With r2SCAN in the unnamed plane-wave code, the change in volume per atom, substitution energy and distance to the site's neighbours were calculated for 7 antimony-doped crystals. The table collects the results.

```
crystal      crystal structure                      defect  change in volume (%)  substitution energy (eV)  mean distance to neighbours (Å)
Mg2ZnO3                  P-3m1  Sb-doped, cell of 36 atoms                 5.956                     4.123                           2.2986
Ca3Zn2Cu2P4              P-3m1  Sb-doped, cell of 33 atoms                 2.725                     1.029                           2.5174
AlCo2Si2                 P-3m1  Sb-doped, cell of 45 atoms                 1.778                     1.724                           2.6585
AlN                   wurtzite  Sb-doped, cell of 72 atoms                 1.679                     7.306                           2.2338
Ge15Sn                    P3m1  Sb-doped, cell of 48 atoms                 1.431                     0.807                           2.6586
TaNbC2                   P-6m2  Sb-doped, cell of 32 atoms                 1.103                     5.727                           2.1869
Sn2PbSe2S                 P3m1  Sb-doped, cell of 24 atoms                 0.506                     1.569                           2.9284
```

Of all entries, Sb-doped Sn2PbSe2S has the largest distance to the site's neighbours (2.9284 Å) and Sb-doped TaNbC2 the smallest (2.1869 Å). Crystals with a higher substitution energy mostly have a smaller distance to the site's neighbours, though not every pair follows this. Not every pair follows this. Sb-doped AlCo2Si2 has a higher substitution energy than Sb-doped Ca3Zn2Cu2P4, 1.724 eV against 1.029 eV, yet its distance to the site's neighbours is larger: 2.6585 Å against 2.5174 Å.